Point defects in crystals that contain selenium: change in volume per atom and distance to the site's neighbours

The table below covers 10 point defects in crystals that contain selenium. The change in volume per atom and distance to the site's neighbours in it were calculated with PBE+D3(BJ), using VASP 6.6.1.

```
crystal	crystal structure	defect	change in volume (%)	mean distance to neighbours (Å)
PtTeSe	P3m1	16.7% P	-1.67	2.451
GeSn3Se8	P-3m1	Ga-doped, cell of 36 atoms	-2.53	2.619
Hf4TeSe7	Pm	14.3% Bi	1.57	3.048
HfSnSe2S2	Pm	Ti-doped, cell of 24 atoms	-1.66	2.530
Mo2SeS3	P3m1	16.7% Sb	3.19	2.879
Ga4Te2SeS	P3m1	25% Sn	0.05	2.907
Bi2Te2Se	P2/m	25% I	2.45	3.366
Ga2TeSe	P6_3mc	Sb-doped, cell of 32 atoms	0.30	2.615
Mo4SeS7	P3m1	14.3% N	-4.40	2.046
WSeS	P-3m1	25% P	-2.59	2.430
```

Among these crystals, Bi2Te2Se with 25% I has the largest distance to the site's neighbours, 3.366 Å, while Mo4SeS7 with 14.3% N has the smallest, 2.046 Å. Now compare change in volume per atom with distance to the site's neighbours: crystals with a larger change in volume per atom mostly have a larger distance to the site's neighbours too. Against the trend, Ti-doped HfSnSe2S2 has a larger change in volume per atom than Ga-doped GeSn3Se8, -1.66 % against -2.53 %, and a distance to the site's neighbours that is smaller, 2.530 Å against 2.619 Å. The 5 crystals that contain tellurium have a mean distance to the site's neighbours of 2.877 Å, and the rest have one of 2.501 Å.